Using GPAW 26.7.0, the ionisation energy, electron affinity and surface energy of the 9 films that contain oxygen collected in this table were computed with r2SCAN.

| crystal | crystal structure | film | ionisation energy (eV) | electron affinity (eV) | surface energy (J/m²) |
|---|---|---|---|---|---|
| HfMoO5(010) | Cm | 9.6 Å | 7.16 | 5.483 | 0.32 |
| LuYO3(11-20) | P3m1 | 3.6 Å | 4.87 | 1.654 | 1.41 |
| In2O3(0001) | R-3c | 7.3 Å | 6.72 | 4.638 | 1.27 |
| HfO2(001) | P4_2/mnm | 9.6 Å | 6.24 | 1.714 | 2.03 |
| ZnCdO2(11-20) | R3m | 6.9 Å | 5.80 | 4.649 | 0.82 |
| Nb2O5(110) | C2/m | 11.0 Å | 6.97 | 4.188 | 0.74 |
| TiO2(001) | P2_1/c | 7.5 Å | 8.04 | 4.724 | 0.88 |
| Cs2O(11-20) | R-3m | 18.6 Å | 2.12 | 0.979 | 0.23 |
| Ba2YTaO6(110) | Fm-3m | 6.0 Å | 5.15 | 2.528 | 1.43 |

Among these crystals, TiO2(001) has the highest ionisation energy, 8.04 eV, and Cs2O(11-20) the lowest ionisation energy, 2.12 eV. In most cases, a higher ionisation energy goes together with a larger electron affinity. An exception is Nb2O5(110): its ionisation energy (6.97 eV) is higher than that of ZnCdO2(11-20) (5.80 eV), yet its electron affinity, 4.188 eV, is smaller than that of ZnCdO2(11-20) (4.649 eV).